This table gives defect formation energy and maximum gap near the Fermi level for 9 point defects in crystals that contain antimony, all values calculated with r2SCAN in VASP 6.6.1.

| crystal | crystal structure | defect | defect formation energy (eV) | max. gap near the Fermi level (eV) |
|---|---|---|---|---|
| AlGaIn2Sb4 | P-4m2 | Al-on-Ga antisite, cell of 32 atoms | -0.11 | 0.55 |
| Al2Ga5Sb7 | Imm2 | Li interstitial, cell of 29 atoms | 0.13 | 0.75 |
| Bi2Sb4Te9 | – | Sb-on-Te antisite (site 3 of 9), sheet, cell of 30 atoms | 1.16 | 0.75 |
| NaSb | P2_1/c | Sb vacancy (site 2 of 2), cell of 31 atoms | 1.22 | 0.54 |
| GaIn3SbP3 | R3m | Sb-on-Ga antisite, cell of 32 atoms | 1.92 | 0.72 |
| Al4SbAsP2 | R3m | As-on-Al antisite (next to 4 P), cell of 32 atoms | 2.75 | 0.21 |
| NiSbO3 | R3 | Sb-on-Ni antisite (site 1 of 2), cell of 40 atoms | 2.82 | 1.38 |
| PbSb2S3O3 | Cm | O vacancy (site 1 of 2), cell of 26 atoms | 3.04 | 1.13 |
| BaMn2Sb2 | I4/mmm | Ba vacancy, cell of 24 atoms | 3.93 | 0.62 |

Of the crystals listed, the Sb-on-Ni antisite in NiSbO3 has the largest maximum gap near the Fermi level (1.38 eV) and the As-on-Al antisite in Al4SbAsP2 the smallest maximum gap near the Fermi level (0.21 eV). Defect formation energy and maximum gap near the Fermi level are not clearly related in these crystals. For the 3 crystals that contain aluminium, the mean maximum gap near the Fermi level is 0.50 eV, against 0.86 eV for the others.